Computed maximum atomic spin moment and maximum gap near the Fermi level for a set of cadmium-doped crystals that contain oxygen

The following data cover 14 cadmium-doped crystals that contain oxygen. For each crystal they give the maximum atomic spin moment and maximum gap near the Fermi level, calculated with r2SCAN in the unnamed plane-wave code.

\begin{tabular}{lrrrr}
\hline
crystal & crystal structure & defect & max. spin moment of an atom (μB) & max. gap near the Fermi level (eV) \\
\hline
Sc3GaO6 & R-3 & Cd-doped, cell of 40 atoms & 0.1 & 4.5 \\
Si2N2O & Cmc2\_1 & Cd-doped, cell of 40 atoms & 0.5 & 4.4 \\
ZrO2 & P4\_2/nmc & Cd-doped, cell of 48 atoms & 0.2 & 4.3 \\
La2O3 & P-3m1 & Cd-doped, cell of 45 atoms & 0.2 & 4.0 \\
Lu3GaO6 & R-3 & Cd-doped, cell of 40 atoms & 0.1 & 4.0 \\
LiTaO3 & R3c & Cd-doped, cell of 40 atoms & 0.3 & 3.9 \\
LaGaO3 & R-3c & Cd-doped, cell of 30 atoms & 0.1 & 3.9 \\
Sc2O3 & C2/m & Cd-doped, cell of 45 atoms & 0.2 & 3.8 \\
Sc2GaInO6 & R3 & Cd-doped, cell of 40 atoms & 0.1 & 3.4 \\
Ga4GeO8 & C2/m & Cd-doped, cell of 26 atoms & 0.2 & 2.2 \\
ScVO4 & I4\_1/a & Cd-doped, cell of 24 atoms & 0.7 & 1.5 \\
InGaZnO4 & R3m & Cd-doped, cell of 28 atoms & 0.3 & 1.5 \\
Zn2GaNO2 & Cmc2\_1 & Cd-doped, cell of 36 atoms & 0.3 & 0.8 \\
InAgO2 & R-3m & Cd-doped, cell of 28 atoms & 0.1 & 0.8 \\
\hline
\end{tabular}

No systematic trend links the maximum gap near the Fermi level to the maximum atomic spin moment in this set. The 3 crystals that contain indium have a mean maximum gap near the Fermi level of 1.9 eV. The remaining crystals average 3.4 eV.